**Elastic constant C33 and longitudinal speed of sound of crystals that contain lithium**

Below are the elastic constant C33 and longitudinal speed of sound for 16 crystals that contain lithium. All values come from SevenNet-l3i5 calculations that I ran in SevenNet.

| crystal | C33 (GPa) | longitudinal speed of sound (km/s) |
|---|---|---|
| Li2NbVO6 (P4/m) | 419.28 | 8.139 |
| LiLaTi2O6 (P4/mmm) | 300.01 | 7.781 |
| Li2NbVO6 (R-3) | 234.65 | 7.697 |
| Li2NbSbO6 (R-3) | 235.94 | 7.256 |
| Li2NbBiO6 (P4/m) | 344.51 | 6.066 |
| Na4LiF5 (R-3m) | 87.11 | 5.517 |
| Sr3LiSbO6 (R-3c) | 172.87 | 5.433 |
| Li2PbTeO6 (R3) | 180.08 | 5.263 |
| LiInO (P4/mmm) | 295.18 | 5.212 |
| LiBiO3 (R-3c) | 133.78 | 4.909 |
| LiHfTiBiO6 (R3) | 151.84 | 4.784 |
| LiInS2 (I4_1/amd) | 63.54 | 4.676 |
| SrLiAl (P6_3/mmc) | 28.21 | 4.077 |
| LiBSe2 (P3m1) | 102.30 | 4.053 |
| LiAlTe2 (R-3m) | 61.35 | 3.528 |
| LiTlAg2 (I4/mmm) | 66.71 | 2.722 |

Sorting the table by longitudinal speed of sound puts most crystals in a similar order by elastic constant C33, so a higher longitudinal speed of sound usually means a higher elastic constant C33. Not every crystal fits. Compared with LiInO, Na4LiF5 has a higher longitudinal speed of sound (5.517 km/s versus 5.212 km/s) but a lower elastic constant C33 (87.11 GPa versus 295.18 GPa). SrLiAl and LiTlAg2 are a second exception: SrLiAl has the higher longitudinal speed of sound (4.077 km/s against 2.722 km/s), yet its elastic constant C33 of 28.21 GPa is lower than the 66.71 GPa of LiTlAg2.